### Calculated surface energy, minimum direct gap and ionisation energy of films with (001) faces that contain chlorine

Listed here are 9 films with (001) faces that contain chlorine with their surface energy, minimum direct gap and ionisation energy. The values come from calculations with r2SCAN, run in GPAW.

| crystal | crystal structure | film | surface energy (J/m²) | minimum direct gap (eV) | ionisation energy (eV) |
|---|---|---|---|---|---|
| CaCl2(001) | Pnnm | 8.2 Å | 0.422 | 5.9 | 7.469 |
| CdCl2(001) | Pnnm | 9.7 Å | 0.395 | 3.1 | 7.669 |
| BaCl2(001) | Pnma | 4.7 Å | 0.213 | 6.4 | 8.143 |
| AgCl(001) | rock salt | 5.4 Å | 0.208 | 2.7 | 6.027 |
| NaCl(001) | rock salt | 8.4 Å | 0.197 | 5.9 | 7.038 |
| CsAgCl2(001) | Cmcm | 11.1 Å | 0.171 | 3.3 | 5.684 |
| InCl(001) | Cmcm | 20.3 Å | 0.140 | 1.8 | 4.997 |
| RbCl(001) | rock salt | 13.4 Å | 0.128 | 5.5 | 6.310 |
| CsClO4(001) | F-43m | 16.2 Å | 0.068 | 6.3 | 7.396 |

BaCl2(001) shows the largest minimum direct gap in the table (6.4 eV), while InCl(001) shows the smallest (1.8 eV). In most cases, a crystal whose minimum direct gap is larger also has a higher ionisation energy. Compared with CdCl2(001), NaCl(001) has a larger minimum direct gap, 5.9 eV against 3.1 eV. Even so, its ionisation energy of 7.038 eV is lower than that of CdCl2(001), 7.669 eV.